# The minimum direct gaps of crystals of three elements

For 8 crystals of three elements I calculated the minimum direct gaps with HSE06, running the calculations in the unnamed code. The results are in the table that follows. For the structures themselves I relied on a prior relaxation with PBEsol. Unlike the other columns, the mean atomic mass follows from the formula alone.

```
crystal	structure	minimum direct gap (eV)	mean atomic mass (u)
NaInTe2	I4/mcm	1.5	98
KInTe2	I4/mcm	2.0	102
RbInTe2	I4/mcm	2.2	114
CuAgI2	P3m1	2.5	106
YTlO3	R32	2.7	68
SrTiO3	I4/mcm	3.5	37
SrTiO3	cubic perovskite	3.7	37
Y2Ti2O7	Fd-3m	4.5	35
```

A larger minimum direct gap usually goes with a lower mean atomic mass here. The tendency does not hold for RbInTe2 and NaInTe2. The minimum direct gap of RbInTe2 is 2.2 eV and that of NaInTe2 is 1.5 eV, but the mean atomic mass of RbInTe2, 114 u, is higher than the 98 u of NaInTe2. Averaged over the 3 crystals that contain titanium, the minimum direct gap is 3.9 eV, compared with 2.2 eV for the remaining crystals. The minimum direct gap ranges from 1.5 eV for NaInTe2 to 4.5 eV for Y2Ti2O7.